Results for crystals that contain indium: band gaps

I ran r2SCAN calculations in VASP for 17 crystals that contain indium, and the table gives their band gaps. For the structures, I used the result of a relaxation with PBEsol done before these runs. The mean atomic mass column is derived from the formulas, not from the calculations.

| crystal | structure | mean atomic mass (u) | band gap (eV) |
|---|---|---|---|
| Al3InO6 | R3 | 29.2 | 4.43 |
| InBi | Immm | 161.9 | 0.00 |
| Ga2InSb3 | P3m1 | 103.3 | 0.00 |
| LiInO2 | P4_12_12 | 38.4 | 2.24 |
| AlGa3In8P12 | P1 | 63.6 | 1.36 |
| In2BiF | P4/nmm | 114.4 | 0.00 |
| AlInAsP | P3m1 | 61.9 | 1.74 |
| Sc2Al2GaInN6 | C2 | 34.4 | 2.46 |
| Al2InP3 | Cm | 43.6 | 2.13 |
| AlIn4Sb5 | R3m | 109.5 | 0.41 |
| ScInTl2F6 | Fm-3m | 68.3 | 1.94 |
| InPtSn | Pmmn | 142.9 | 0.00 |
| Ga3InAsP3 | Cm | 61.5 | 1.25 |
| Al2InAuP4 | Pmm2 | 61.2 | 0.00 |
| Na3InCo2O6 | C2/m | 33.1 | 1.78 |
| AlIn3N4 | Pm-3m | 53.4 | 1.10 |
| Ga3InN4 | P-4m2 | 47.5 | 1.26 |

Where the mean atomic mass is higher, the band gap is mostly smaller. Against this trend, ScInTl2F6 has a band gap of 1.94 eV, which is larger than the 1.10 eV of AlIn3N4, although its mean atomic mass of 68.3 u is higher than the 53.4 u of AlIn3N4. Crystals that contain oxygen (3 of them) average 2.82 eV in band gap, while the others average 0.97 eV.